### Calculated lattice parameter b and maximum zone-centre phonon frequency without LO shift for crystals of space group Pm that contain selenium

Using MACE with MACE-MPA-0, the lattice parameter b and maximum zone-centre phonon frequency without LO shift of 12 crystals of space group Pm that contain selenium were calculated, and they are listed in the following table.

| crystal | b (Å) | max. phonon at Γ, no LO shift (cm⁻¹) |
|---|---|---|
| La8Se3S3N4 | 4.0787 | 476.8 |
| ZnBeCd2Se4 | 4.1105 | 454.8 |
| NaLiMn2Se4 | 4.0810 | 315.1 |
| TiNbTe2Se2 | 3.5904 | 272.5 |
| MgZn3Te2Se2 | 4.2642 | 272.3 |
| TaSbSe5 | 3.8056 | 266.9 |
| In4Te2SeS | 4.2575 | 265.9 |
| MgZnCd2Se4 | 4.2773 | 250.0 |
| Mg2Sn2SeS3 | 3.9301 | 240.2 |
| PdPt3TeSe3 | 3.7344 | 232.2 |
| ZrHfTi2Se8 | 3.8224 | 217.4 |
| Ta3NbSe10 | 4.9642 | 215.6 |

The maximum zone-centre phonon frequency without LO shift does not follow the lattice parameter b in any clear way for these crystals. Among these crystals, the maximum zone-centre phonon frequency without LO shift is highest for La8Se3S3N4 (476.8 cm⁻¹) and lowest for Ta3NbSe10 (215.6 cm⁻¹). ZnBeCd2Se4 and NaLiMn2Se4 have nearly the same lattice parameter b (4.1105 Å and 4.0810 Å) but clearly different maximum zone-centre phonon frequencies without LO shift (454.8 cm⁻¹ and 315.1 cm⁻¹).